In this experiment 9 crystals that contain cadmium were calculated with r2SCAN in the unnamed plane-wave code, and their band gap and effective electron mass are set out below. Structural relaxation preceded these calculations and was done with PBEsol.

<table>
<tr><th>crystal</th><th>structure</th><th>band gap (eV)</th><th>electron mass (mₑ)</th></tr>
<tr><td>ZnCdTe2</td><td>P3m1</td><td>1.357</td><td>0.12</td></tr>
<tr><td>Zn2CdHgS4</td><td>P3m1</td><td>1.256</td><td>0.15</td></tr>
<tr><td>Zn4CdS5</td><td>R3m</td><td>2.175</td><td>0.20</td></tr>
<tr><td>MnCdTeSe</td><td>Cm</td><td>1.014</td><td>0.17</td></tr>
<tr><td>ThCdSe3</td><td>Cmcm</td><td>1.386</td><td>0.30</td></tr>
<tr><td>TiCdCu2S4</td><td>I-42m</td><td>0.895</td><td>0.85</td></tr>
<tr><td>Cd10Se9S</td><td>Cm</td><td>1.110</td><td>0.10</td></tr>
<tr><td>GaInCdO4</td><td>R3m</td><td>1.217</td><td>0.20</td></tr>
<tr><td>ZnCdSe2</td><td>P3m1</td><td>1.252</td><td>0.11</td></tr>
</table>

Of the crystals in the table, Zn4CdS5 has the largest band gap, at 2.175 eV, and TiCdCu2S4 the smallest, at 0.895 eV. Between band gap and effective electron mass the table reveals no consistent trend. A mean band gap of 1.510 eV is found for the 4 crystals that contain zinc, and of 1.124 eV for the rest.